**Films with (11-20) faces, band gap, electron affinity and ionisation energy**

I calculated the band gap, electron affinity and ionisation energy of 12 films with (11-20) faces with r2SCAN+D4, using the unnamed plane-wave code, and collected the results in the table below. I took the crystal structures as relaxed with r2SCAN and did not relax them again.

| crystal | crystal structure | film | band gap (eV) | electron affinity (eV) | ionisation energy (eV) |
|---|---|---|---|---|---|
| GaInBiAs(11-20) | R3m | 6.6 Å | 0.40 | 4.28 | 4.672 |
| CaSb2O6(11-20) | P-31m | 8.0 Å | 2.36 | 5.08 | 7.446 |
| Cd3SeS2(11-20) | P-3m1 | 7.7 Å | 0.61 | 4.74 | 5.351 |
| Be4CdSe2S3(11-20) | R3m | 7.2 Å | 3.15 | 3.12 | 6.277 |
| ZnSe(11-20) | wurtzite | 6.1 Å | 2.81 | 3.37 | 6.178 |
| Zn2BeSe2S(11-20) | P3m1 | 3.8 Å | 3.62 | 2.81 | 6.435 |
| MgZnSe2(11-20) | P3m1 | 6.2 Å | 3.05 | 3.16 | 6.213 |
| HgZnTe2(11-20) | R3m | 8.9 Å | 1.42 | 3.90 | 5.327 |
| GaInAs2(11-20) | R3m | 10.4 Å | 1.10 | 4.02 | 5.122 |
| MgS2(11-20) | R-3m | 21.9 Å | 1.39 | 3.93 | 5.322 |
| Al2In2P3N(11-20) | P3m1 | 9.6 Å | 1.12 | 4.33 | 5.452 |
| ZnHgTeSe(11-20) | P3m1 | 4.3 Å | 2.41 | 3.38 | 5.798 |

Of all the crystals here, CaSb2O6(11-20) has the largest electron affinity (5.08 eV) and Zn2BeSe2S(11-20) the smallest electron affinity (2.81 eV). On the whole, a larger electron affinity goes with a smaller band gap in this table. This does not hold for CaSb2O6(11-20) and GaInAs2(11-20): CaSb2O6(11-20) has the larger electron affinity of the two, 5.08 eV against 4.02 eV, and still the larger band gap, 2.36 eV against 1.10 eV. Averaged over the 5 crystals that contain zinc, the electron affinity is 3.32 eV. For the rest it is 4.21 eV.